**Films with (100) faces: surface energy and ionisation energy**

The table lists surface energy and ionisation energy for 8 films with (100) faces. All values were calculated with PBEsol in VASP 6.6.1.

```
crystal        crystal structure    film  surface energy (J/m²)  ionisation energy (eV)
KMgBi(100)                P4/nmm   7.3 Å                   0.45                     3.6
GaIn3Te4(100)              I-42m  12.4 Å                   0.21                     4.7
GaInTeS(100)              Pmn2_1   4.1 Å                   0.18                     5.4
Zn5Se4S(100)               I-4m2   5.9 Å                   0.46                     5.7
MgZn2S3(100)               I-4m2   5.8 Å                   0.59                     6.0
HfTiO4(100)                I-4m2   5.8 Å                   0.87                     6.7
GeSnO4(100)                 Cmmm   9.7 Å                   1.24                     7.8
GeO2(100)                 rutile   4.4 Å                   1.02                     8.6
```

Crystals with a higher surface energy mostly have a higher ionisation energy as well. The tendency does not always hold. For KMgBi(100), the surface energy is higher than for GaInTeS(100) (0.45 J/m² against 0.18 J/m²), and still its ionisation energy is lower (3.6 eV against 5.4 eV).